For 12 crystals of space group Pmma, the net spin moment per atom and formation energy were calculated with PBEsol using GPAW 26.7.0 and are given below.

| crystal | net moment per atom (μB) | formation energy (eV/atom) |
|---|---|---|
| NbVO4 | 0.3 | -2.4405 |
| Fe4Co2NiPd | 1.8 | 0.0377 |
| TaFePb2O6 | 0.4 | -1.7577 |
| FeCoNi2 | 1.3 | -0.0566 |
| Fe2CoPd | 1.9 | 0.0016 |
| ZrAlFe4 | 1.0 | -0.2846 |
| MnCoTe2 | 0.6 | -0.0515 |
| TiNbCo4 | 0.1 | -0.2717 |
| FeNi2Pt | 1.2 | -0.1283 |
| TiCo4W | 0.2 | -0.1681 |
| Fe2CoNi | 1.7 | 0.0084 |
| MnCrTe2 | 1.8 | 0.0231 |

A general tendency is observed for the net spin moment per atom and the formation energy to rise together. One departure is seen for NbVO4, whose net spin moment per atom of 0.3 μB is larger than the 0.1 μB of TiNbCo4, while its formation energy of -2.4405 eV/atom is lower than the -0.2717 eV/atom of TiNbCo4.

TaFePb2O6 and TiCo4W constitute a further case that runs counter to the tendency. The net spin moment per atom is larger for TaFePb2O6, at 0.4 μB versus 0.2 μB, whereas the formation energy is lower for TaFePb2O6 (-1.7577 eV/atom) than for TiCo4W (-0.1681 eV/atom). With 0.0377 eV/atom, the formation energy of Fe4Co2NiPd is the highest in the table. That of NbVO4, -2.4405 eV/atom, is the lowest.